Below are 15 films that contain silicon. For each, the ionisation energy, electron affinity and minimum direct gap were calculated. The calculations used r2SCAN in the unnamed plane-wave code. Before these calculations, the structures had been relaxed with PBEsol.

| crystal | crystal structure | film | ionisation energy (eV) | electron affinity (eV) | minimum direct gap (eV) |
|---|---|---|---|---|---|
| Sc2Si2O7(110) | C2/m | 15.2 Å | 7.52 | 2.8 | 4.76 |
| SiO2(010) | Pna2_1 | 10.6 Å | 8.35 | 4.0 | 4.39 |
| SiGe2Sn(11-20) | P3m1 | 4.1 Å, H-capped | 5.60 | 2.7 | 3.16 |
| SiGe(110) | C2/c | 9.9 Å, H-capped | 4.92 | 3.3 | 1.97 |
| SiGeSn(11-20) | P3m1 | 6.2 Å, H-capped | 4.83 | 3.2 | 1.67 |
| Si3GeC(010) | Cm | 3.5 Å | 5.31 | 4.3 | 1.53 |
| Si2Ge3Sn(11-20) | P3m1 | 8.1 Å, H-capped | 4.68 | 3.3 | 1.41 |
| Si5Ge4C(100) | Imm2 | 3.7 Å | 5.26 | 4.4 | 1.17 |
| Si2GeC(100) | Pmn2_1 | 8.5 Å | 5.00 | 4.5 | 0.88 |
| Si9C(11-20) | R3m | 3.7 Å | 5.34 | 4.6 | 0.84 |
| SiGe2Pb(11-20) | P3m1 | 8.3 Å | 4.80 | 4.4 | 0.73 |
| TaSi3C4(11-20) | P3m1 | 6.3 Å | 4.66 | 4.0 | 0.69 |
| TaSiC2(11-20) | P3m1 | 6.4 Å | 4.25 | 4.0 | 0.39 |
| Si5Ge3C2(010) | Cm | 7.1 Å | 5.05 | 4.8 | 0.37 |
| SiGe2C(11-20) | P3m1 | 8.7 Å | 4.64 | 4.5 | 0.24 |

In most pairs of crystals, the one with the larger minimum direct gap also has the higher ionisation energy. SiGe(110) and Si9C(11-20) break the tendency. With 1.97 eV, the minimum direct gap of SiGe(110) is larger than the 0.84 eV of Si9C(11-20). Its ionisation energy, 4.92 eV, is lower than the 5.34 eV of Si9C(11-20). 10 crystals in the table contain germanium. Their mean ionisation energy is 5.01 eV. The others average 6.02 eV.